Values of minimum optical phonon frequency, mean nearest-neighbour distance and basal-plane lattice thermal conductivity at 300 K for 6 crystals of space group R3m are given below. They were calculated with the unnamed plane-wave code at the PBEsol level. Mean atomic mass comes from the chemical formula, not from the calculations.

```
crystal      min. optical phonon at Γ (cm⁻¹)  mean nearest-neighbour distance (Å)  basal-plane lattice thermal conductivity at 300 K (W/(m K))  mean atomic mass (u)
B7Sb2As2P3                              66.4                               2.0290                                                       201.63                  40.1
Al5As3P2                                53.4                               2.4030                                                        48.29                  42.2
AlGa2In2As5                             34.0                               2.4862                                                        16.98                  77.1
In5As3P2                                32.0                               2.5814                                                        23.54                  86.1
Ge5Sn3                                  30.7                               2.5540                                                         7.01                  89.9
AlIn4Sb5                                25.1                               2.7713                                                        10.86                 109.5
```

The largest mean nearest-neighbour distance is found for AlIn4Sb5, with 2.7713 Å. The smallest is found for B7Sb2As2P3, with 2.0290 Å. In most cases, the crystal with the higher minimum optical phonon frequency has the smaller mean nearest-neighbour distance. In5As3P2 and Ge5Sn3 go against this tendency. In5As3P2 has the higher minimum optical phonon frequency of the two (32.0 cm⁻¹ against 30.7 cm⁻¹). Yet its mean nearest-neighbour distance is larger: 2.5814 Å against 2.5540 Å.